## Calculated mean nearest-neighbour distances for crystals that contain sodium

Using UPET 0.3.1 and PET-OMat-S+D3(BJ), I worked out the mean nearest-neighbour distances of 9 crystals that contain sodium. The results are gathered in the table. I include the mean atomic mass for reference. It depends only on the formula.

```
crystal              mean atomic mass (u)  mean nearest-neighbour distance (Å)
Na2CaOF2 (P4/mmm)                   23.34                                2.290
NaLaTi2O6 (P4/mmm)                  35.36                                2.085
NaNbS3 (R3m)                        42.42                                2.449
NaNbS2 (P6_3/mmc)                   45.00                                2.564
NaLi5Bi2 (P3m1)                     59.46                                2.773
NaBiO2 (P6_3/mmc)                   65.99                                2.201
Na2Bi2SeS3 (Imm2)                   79.89                                2.806
Na2Pb2I3Cl3 (P-4m2)                 94.74                                3.158
NaSbTe2 (R-3m)                      99.99                                3.093
```

Crystals with a higher mean atomic mass mostly turn out to have a larger mean nearest-neighbour distance as well. The rule does not hold for NaBiO2 compared with NaNbS3. Its mean atomic mass is higher (65.99 u versus 42.42 u), but its mean nearest-neighbour distance is smaller (2.201 Å versus 2.449 Å). The mean nearest-neighbour distances range from 2.085 Å for NaLaTi2O6 up to 3.158 Å for Na2Pb2I3Cl3.